The table below collects the distance to the site's neighbours and maximum atomic spin moment of 10 point defects in crystals that contain fluorine, all of them calculated with PBEsol in VASP.

```
crystal,crystal structure,defect,mean distance to neighbours (Å),max. spin moment of an atom (μB)
EuF2,fluorite,25% Y,2.27,6.729
MnF2,P4_2/mnm,"Cu-doped, cell of 24 atoms",2.10,4.512
NaCoF4,Cmmm,25% O,1.62,1.942
BaLiF3,cubic perovskite,"Co-doped, cell of 40 atoms",2.09,1.905
Mg3NiF8,P2/m,12.5% O,2.01,1.747
BeF2,P6_222,"Cu-doped, cell of 27 atoms",1.88,0.716
MgF2,P4_2/mnm,"Se-doped, −1% biaxial strain in the (001) plane, cell of 24 atoms",2.49,0.506
CaPbF4,P2_1/m,12.5% O,2.31,0.424
BaIF,P4/nmm,12.5% O,2.63,0.387
KBe2BO3F2,R32,"Zn-doped, cell of 36 atoms",1.83,0.256
```

Among these crystals the maximum atomic spin moment is largest for EuF2 with 25% Y, at 6.729 μB, and smallest for Zn-doped KBe2BO3F2, at 0.256 μB. As far as this set of crystals is concerned, the maximum atomic spin moment gives no clear indication of the distance to the site's neighbours. NaCoF4 with 25% O, with a maximum atomic spin moment of 1.942 μB, and Co-doped BaLiF3, with 1.905 μB, are hardly to be told apart by this measure, but their distances to the site's neighbours, 1.62 Å and 2.09 Å, are clearly different.